The table below lists the mean nearest-neighbour distance and band gap of 9 crystals of space group P-4m2. I calculated all values with rev-vdW-DF2 in CP2K 2026.2.

| crystal | mean nearest-neighbour distance (Å) | band gap (eV) |
|---|---|---|
| GaInAs2 | 2.5564 | 0.00 |
| Ti2PdPtGe2 | 2.5802 | 0.82 |
| InAlSb2 | 2.7481 | 0.25 |
| Al2Ga2SbAs3 | 2.5206 | 0.50 |
| AlInBi2 | 2.8470 | 0.00 |
| GaInSb2 | 2.7567 | 0.00 |
| GaInP2 | 2.4475 | 0.61 |
| Ga2AsP | 2.4163 | 0.66 |
| CdZnS2 | 2.4173 | 1.21 |

Among the 5 crystals that contain indium, the band gap averages 0.17 eV. The remaining crystals average 0.80 eV. I see a tendency for band gap and mean nearest-neighbour distance to move in opposite directions, with some exceptions. Compare Ti2PdPtGe2 with Al2Ga2SbAs3: with band gap values of 0.82 eV and 0.50 eV, the band gap of Ti2PdPtGe2 is larger. Its mean nearest-neighbour distance, however, is larger, at 2.5802 Å against 2.5206 Å.